For 8 point defects in crystals that contain nitrogen, the maximum gap near the Fermi level, outward shift of the neighbours and maximum shift of a host atom were calculated with GFN1-xTB, using tblite 0.8.0, and are collected in the following table.

| crystal | crystal structure | defect | max. gap near the Fermi level (eV) | mean outward shift of neighbours (Å) | max. shift of a host atom (Å) |
|---|---|---|---|---|---|
| ZrSi5N8 | I-4 | Zr-on-Si antisite (site 2 of 2), cell of 28 atoms | 1.6 | 0.231 | 0.24 |
| B2AsN | P-4m2 | As-on-N antisite, cell of 32 atoms | 1.9 | 0.321 | 0.33 |
| BN | R3m | B-on-N antisite, cell of 64 atoms | 2.5 | 0.121 | 0.43 |
| B3PN2 | Cm | P-on-N antisite (site 4 of 4), cell of 36 atoms | 2.6 | 0.226 | 0.27 |
| HfSi4GeN8 | Pm | N vacancy (site 8 of 8), cell of 41 atoms | 1.6 | -0.222 | 0.22 |
| Si2GeN4 | Imma | Si vacancy (4-fold site), cell of 27 atoms | 1.9 | 0.365 | 0.58 |
| B2PN | R3m | N-on-P antisite, cell of 52 atoms | 1.4 | -0.246 | 0.26 |
| ZrSi4GeN8 | C2/m | Zr-on-Ge antisite, cell of 56 atoms | 1.2 | 0.004 | 0.13 |

The maximum gap near the Fermi level is largest for the P-on-N antisite in B3PN2 (2.6 eV) and smallest for the Zr-on-Ge antisite in ZrSi4GeN8 (1.2 eV). A tendency can be seen for the maximum gap near the Fermi level to be larger where the maximum shift of a host atom is larger. An exception is seen with the Si vacancy in Si2GeN4 and the P-on-N antisite in B3PN2: the Si vacancy in Si2GeN4 has the larger maximum shift of a host atom (0.58 Å against 0.27 Å), yet its maximum gap near the Fermi level (1.9 eV) is smaller than that of the P-on-N antisite in B3PN2 (2.6 eV).